# Crystals of space group C2/c: band gap, mean nearest-neighbour distance and density

Calculated values of band gap, mean nearest-neighbour distance and density are given below for 12 crystals of space group C2/c. All were obtained with r2SCAN using the unnamed plane-wave code.

```
crystal    band gap (eV)  mean nearest-neighbour distance (Å)  density (g/cm³)
CaCdSi2O6          4.284                                1.743              4.1
ScTaO4             4.274                                1.938              7.3
CaO2               3.707                                1.789              3.2
NaMgAlO3           3.362                                1.878              3.0
Ge2SnO6            3.062                                1.769              5.0
SbO2               2.819                                1.996              6.6
AsO2               2.614                                1.829              5.7
Sc2InN3            1.758                                2.235              5.8
Sc2GaN3            1.349                                2.175              5.2
LuBiO4             0.991                                2.082              9.7
Sc2AlN3            0.947                                2.127              4.2
AuPt2              0.000                                2.798             20.3
```

Among the crystals listed, AuPt2 has the largest mean nearest-neighbour distance, at 2.798 Å, and CaCdSi2O6 the smallest, at 1.743 Å. The band gap is mostly smaller where the mean nearest-neighbour distance is larger. This tendency is not followed by ScTaO4 and Ge2SnO6. Although ScTaO4 has the larger mean nearest-neighbour distance (1.938 Å against 1.769 Å), its band gap is larger (4.274 eV against 3.062 eV). For Sc2InN3 relative to LuBiO4, too, the tendency is not observed. With 2.235 Å against 2.082 Å, the mean nearest-neighbour distance of Sc2InN3 is larger, whereas its band gap of 1.758 eV is larger than the value of 0.991 eV found for LuBiO4.